For 13 crystals that contain germanium, the minimum direct gap and effective electron mass below were computed with LDA using SIESTA. The crystal structures were relaxed beforehand with PBEsol. The column of mean atomic mass is taken from the formula alone.

```
crystal             mean atomic mass (u)  minimum direct gap (eV)  electron mass (mₑ)
ZrGeO4 (I4_1/a)                     38.0                     3.89               0.833
SiGeSn2O8 (I-4)                     38.8                     1.41               0.202
Ge5SnN8 (Pm)                        42.4                     1.56               0.225
Cs2Ge2BrCl5 (Cmmm)                  66.8                     0.48               0.101
HfGeO4 (Cmmm)                       52.5                     1.38               0.342
TiSi2Ge3N8 (Pm)                     31.0                     2.18               1.367
Ti2Pt2SiGe (R3m)                    97.8                     1.19               0.532
Ti3GeO8 (P312)                      28.7                     3.49               1.429
GeO2 (P6_222)                       34.9                     2.75               0.404
Mg2SiGeO6 (Cm)                      24.5                     3.24               0.373
Zn2GeSnN4 (Pc)                      47.3                     1.04               0.126
Si3GeO8 (P2/m)                      23.7                     3.64               0.524
Si3GeO8 (C2/m)                      23.7                     3.68               0.509
```

Of all entries, Ti3GeO8 has the largest effective electron mass, at 1.429 mₑ, while Cs2Ge2BrCl5 has the smallest, at 0.101 mₑ. Broadly, effective electron mass and minimum direct gap rise together, so a larger effective electron mass usually means a larger minimum direct gap. TiSi2Ge3N8 goes against this: its effective electron mass is larger than that of Si3GeO8 (C2/m) (1.367 mₑ against 0.509 mₑ), yet its minimum direct gap is smaller (2.18 eV against 3.68 eV). A further exception concerns Ti2Pt2SiGe and Mg2SiGeO6. Although the effective electron mass of Ti2Pt2SiGe is larger (0.532 mₑ against 0.373 mₑ), its minimum direct gap is smaller (1.19 eV against 3.24 eV). With effective electron mass 0.532 mₑ for Ti2Pt2SiGe and 0.524 mₑ for Si3GeO8 (P2/m), the two are close, yet their minimum direct gaps differ clearly: 1.19 eV against 3.64 eV. The 3 crystals that contain titanium average 1.109 mₑ in effective electron mass, the others 0.364 mₑ.